## Table of density of states near the Fermi level and Young's modulus for crystals that contain carbon

Using CP2K with PBE, we calculated the density of states near the Fermi level and Young's modulus of 15 crystals that contain carbon. The table summarises these values.

| crystal | DOS within 0.2 eV of the Fermi level (states/eV per atom) | Young's modulus (GPa) |
|---|---|---|
| NbAlC2 (P4/mmm) | 0.238 | 388.28 |
| Hf4C3N (Pm-3m) | 0.165 | 470.53 |
| GePb2C (P-4m2) | 0.311 | 39.26 |
| VWC2 (P-6m2) | 0.676 | 277.53 |
| SiC (NiAs type) | 0.113 | 407.67 |
| Sc3CdC (Pm-3m) | 1.295 | 131.83 |
| Ge3C (Pmn2_1) | 0.070 | 163.70 |
| TaC (WC type) | 0.823 | 359.92 |
| TaVC2 (P4/mmm) | 0.510 | 522.03 |
| HfC (NiAs type) | 0.221 | 333.73 |
| Hf2CN (P4/mmm) | 0.214 | 469.87 |
| LaC2 (I4/mmm) | 0.313 | 88.94 |
| LaYB4C4 (P4/m) | 0.192 | 277.86 |
| WC (wurtzite) | 0.247 | 186.55 |
| Ge3C (P6_3mc) | 0.147 | 124.40 |

The Young's modulus ranges from 39.26 GPa for GePb2C up to 522.03 GPa for TaVC2. For this set of crystals, the density of states near the Fermi level and the Young's modulus vary without any clear link between them.